Below are formation energy, volume per atom and maximum atomic spin moment of 8 crystals that contain oxygen. All values come from PBE+U calculations in VASP.

```
crystal,formation energy (eV/atom),volume per atom (Å³),max. spin moment of an atom (μB)
NaV6CuO12 (P2),-2.276,13.2,1.86
Mg2Nb2CoO8 (C2/c),-2.813,11.5,2.74
Ca2CrO3F (P4/nmm),-3.113,12.9,2.83
Mn2CoCu3O6 (C2/m),-1.378,11.8,3.98
La4Fe2Os4O19 (I222),-2.379,12.9,4.21
Li4Cr3FeO8 (C2),-2.299,9.2,4.26
TlFeOF3 (P2_1),-2.030,14.8,4.30
EuLu2ZnO5 (I4/mcm),-3.272,12.7,6.73
```

TlFeOF3 has the largest volume per atom in the table, 14.8 Å³. The smallest volume per atom, 9.2 Å³, belongs to Li4Cr3FeO8. Across these crystals, the formation energy gives no clear indication of the volume per atom. Similar formation energy does not mean similar volume per atom: NaV6CuO12 and Li4Cr3FeO8 have −2.276 eV/atom and −2.299 eV/atom, but 13.2 Å³ and 9.2 Å³.